**Formation energy and density for a set of crystals that contain rhodium**

I run SevenNet-l3i5 calculations in SevenNet 0.13.0 for 12 crystals that contain rhodium, and the table shows the resulting formation energy and density. Unlike the other columns, the mean atomic mass follows directly from the formula.

\begin{tabular}{lrrrr}
\hline
crystal & structure & mean atomic mass (u) & formation energy (eV/atom) & density (g/cm³) \\
\hline
CoCuRhIr & P3m1 & 104.40 & 0.0111 & 13.240 \\
Rh6GePb & P-6m2 & 112.16 & -0.0861 & 12.113 \\
CrPd3Rh5 & Imm2 & 98.42 & -0.0066 & 11.279 \\
Cu6PtRh & P-6m2 & 84.91 & -0.0612 & 11.105 \\
Rh3Pb2Se2 & R-3m & 125.87 & -0.3243 & 10.093 \\
NbRh & Pmma & 97.91 & -0.3971 & 10.059 \\
RhGe & P2\_13 & 87.77 & -0.5260 & 9.658 \\
FeRh & CsCl type & 79.38 & -0.0964 & 9.590 \\
AlCu2Rh & P4/mmm & 64.25 & -0.4221 & 8.158 \\
Fe3Rh3Si2Ge & P-6 & 67.23 & -0.4496 & 8.081 \\
CdRh2O4 & spinel & 54.60 & -0.8250 & 7.131 \\
Cs2RhI3Cl3 & R3m & 95.09 & -1.1093 & 4.084 \\
\hline
\end{tabular}

As a rule, though not a strict one, a crystal with a higher density also has a higher formation energy. Against this tendency, NbRh has a higher density than FeRh (10.059 g/cm³ against 9.590 g/cm³) and yet a lower formation energy (-0.3971 eV/atom against -0.0964 eV/atom). Of all the crystals here, CoCuRhIr comes out with the highest formation energy (0.0111 eV/atom), while Cs2RhI3Cl3 has the lowest (-1.1093 eV/atom).